Collected here are the minimum direct gap and ionisation energy of 14 single layers. None of the values is taken from experiment, since each was obtained in a PBEsol calculation with Quantum ESPRESSO.

\begin{tabular}{lrr}
\hline
crystal & minimum direct gap (eV) & ionisation energy (eV) \\
\hline
NiRuCl6 & 0.44 & 6.3 \\
CaMg2Br6 & 4.60 & 7.4 \\
Sc2ZnSe4 & 1.09 & 5.4 \\
AgI & 2.03 & 5.6 \\
SnPHO3 & 4.15 & 6.1 \\
PbBi2Te4 & 1.24 & 5.4 \\
AlHO2 & 4.30 & 5.7 \\
W2MoSe6 & 1.62 & 5.2 \\
Ge3Sb2O9 & 4.08 & 6.4 \\
Sb2O3 & 2.94 & 5.7 \\
MgB2H8 & 5.43 & 8.5 \\
LiClO4 & 6.61 & 7.9 \\
MgAl2H8 & 4.61 & 7.7 \\
AgCl & 1.87 & 6.8 \\
\hline
\end{tabular}

As a rule, though not without exceptions, the crystals with a larger minimum direct gap are also those with a higher ionisation energy. One pair that departs from this trend is AlHO2 and AgCl. Although the minimum direct gap of AlHO2 is larger (4.30 eV compared with 1.87 eV), its ionisation energy of 5.7 eV is lower than the 6.8 eV found for AgCl. The mean minimum direct gap amounts to 4.88 eV among the 3 crystals that contain magnesium and to 2.76 eV among the remaining ones.